The table lists lattice parameter a, band gap and density for 7 crystals of space group I-4m2 that contain tellurium. All values are calculated with rev-vdW-DF2 in CP2K.

| crystal | a (Å) | band gap (eV) | density (g/cm³) |
|---|---|---|---|
| SnBi2Te4 | 6.374 | 0.00 | 6.8 |
| GeBi2Te4 | 6.278 | 0.00 | 6.9 |
| GeSb2Te4 | 6.162 | 0.00 | 5.9 |
| Sc2GeTe4 | 5.906 | 0.16 | 5.5 |
| CdHg4Te5 | 4.728 | 0.00 | 7.0 |
| ZnPb2Te3 | 4.661 | 0.29 | 5.8 |
| ZnCd2Te3 | 4.567 | 0.60 | 5.5 |

Band gap tends to fall as density rises in this table. For ZnPb2Te3 the density is higher than for Sc2GeTe4 (5.8 g/cm³, 5.5 g/cm³), but the band gap is larger (0.29 eV, 0.16 eV).